Transverse speed of sound, elastic constant C44 and density across crystals that contain fluorine

Here we give calculated transverse speed of sound, elastic constant C44 and density for 8 crystals that contain fluorine. All values come from PET-OMat-S runs in UPET.

```json
[
  {"crystal": "Cs2NaYF6", "structure": "Fm-3m", "transverse speed of sound (km/s)": 2.0, "C44 (GPa)": 18.86, "density (g/cm³)": 4.207},
  {"crystal": "Rb2SiF6", "structure": "Fm-3m", "transverse speed of sound (km/s)": 1.5, "C44 (GPa)": 7.68, "density (g/cm³)": 3.264},
  {"crystal": "Cs2NaInF6", "structure": "Fm-3m", "transverse speed of sound (km/s)": 1.9, "C44 (GPa)": 19.94, "density (g/cm³)": 4.617},
  {"crystal": "Rb2KAlF6", "structure": "Fm-3m", "transverse speed of sound (km/s)": 2.4, "C44 (GPa)": 13.98, "density (g/cm³)": 3.399},
  {"crystal": "SmCoPF", "structure": "P4/nmm", "transverse speed of sound (km/s)": 3.2, "C44 (GPa)": 91.21, "density (g/cm³)": 7.414},
  {"crystal": "KNiF3", "structure": "cubic perovskite", "transverse speed of sound (km/s)": 3.2, "C44 (GPa)": 34.75, "density (g/cm³)": 3.818},
  {"crystal": "K3SeF", "structure": "Pm-3m", "transverse speed of sound (km/s)": 2.3, "C44 (GPa)": 11.19, "density (g/cm³)": 2.580},
  {"crystal": "Rb2KAsF6", "structure": "Fm-3m", "transverse speed of sound (km/s)": 1.9, "C44 (GPa)": 6.22, "density (g/cm³)": 3.353}
]
```

Crystals with a higher density tend to have a higher elastic constant C44 as well. Despite a density of 3.353 g/cm³, higher than the 2.580 g/cm³ of K3SeF, Rb2KAsF6 has an elastic constant C44 of 6.22 GPa, which is lower than the 11.19 GPa of K3SeF. Of all entries, SmCoPF has the highest density, at 7.414 g/cm³, and K3SeF the lowest, at 2.580 g/cm³. Not all of these crystals are necessarily possible to make, since some exist only on paper, and calculations of this kind cannot decide this.